For 7 sheets that contain tantalum, I calculated the work function and density of states near the Fermi level with vdW-DF-cx as implemented in SIESTA. The results are collected in the following table. Before these calculations, I relaxed all structures with PBE+D3(BJ).

| crystal | form | work function (eV) | DOS within 0.2 eV of the Fermi level (states/eV per atom) |
|---|---|---|---|
| TaS2 | 4 layers | 6.1 | 0.8 |
| Ta2WS6 | single layer | 6.1 | 0.5 |
| TaNb2Se6 | 2 layers | 5.3 | 0.5 |
| TaWS4 | 2 layers | 6.0 | 0.4 |
| TaSnTe4 | 2 layers | 5.1 | 0.3 |
| Hf3TaSe5S3 | single layer | 5.2 | 0.3 |
| Ta2PdSe6 | 2 layers | 5.3 | 0.1 |

Averaged over the 4 crystals that contain sulfur, the work function is 5.8 eV. For the remaining crystals, the mean is 5.2 eV. As a rule, though with some exceptions, I find a larger work function for crystals whose density of states near the Fermi level is higher. This does not hold for TaNb2Se6 and TaWS4. Although the density of states near the Fermi level of TaNb2Se6 is higher (0.5 states/eV per atom compared with 0.4 states/eV per atom), its work function of 5.3 eV is smaller than the 6.0 eV of TaWS4.